Below are Debye temperature, elastic constant C44 and volume per atom of 15 crystals that contain indium. They come from MACE-MPA-0+D3(BJ) calculations run in MACE 0.3.16.

| crystal | structure | elastic Debye temperature (K) | C44 (GPa) | volume per atom (Å³) |
|---|---|---|---|---|
| GaIn3Sb2As2 | P-4m2 | 205.5 | 30.9 | 30.20 |
| In2SbP | P-4m2 | 201.2 | 26.9 | 30.10 |
| InP | zinc blende | 277.6 | 39.9 | 25.97 |
| Li4GaIn3Se8 | R3m | 200.0 | 11.1 | 24.92 |
| AlInSe3 | R32 | 227.6 | 16.6 | 22.75 |
| Al5InP6 | P3m1 | 446.1 | 32.4 | 21.08 |
| Na2InH4ClO4 | P4/nmm | 279.0 | 17.5 | 13.48 |
| ScZn3InO6 | R3m | 414.9 | 42.3 | 12.73 |
| InSiCN | P3m1 | 539.8 | 58.1 | 12.47 |
| Sc2GaInO6 | P-6m2 | 512.0 | 80.3 | 12.19 |
| AlIn3O6 | R3 | 503.9 | 76.5 | 11.68 |
| LiInO2 | R-3m | 444.7 | 40.2 | 10.91 |
| AlInO3 | R32 | 588.3 | 84.2 | 10.65 |
| AlInO3 | R-3 | 593.5 | 84.9 | 10.62 |
| Al2GaInO6 | P-3m1 | 631.3 | 123.3 | 10.35 |

The largest volume per atom belongs to GaIn3Sb2As2. The smallest belongs to Al2GaInO6. As a tendency, a larger volume per atom goes with a lower Debye temperature. The tendency does not hold for InSiCN and LiInO2. InSiCN has a larger volume per atom (12.47 Å³ vs. 10.91 Å³). Its Debye temperature is nonetheless higher (539.8 K vs. 444.7 K). The mean volume per atom is 11.58 Å³ among the 8 crystals that contain oxygen. It is 23.93 Å³ among the others.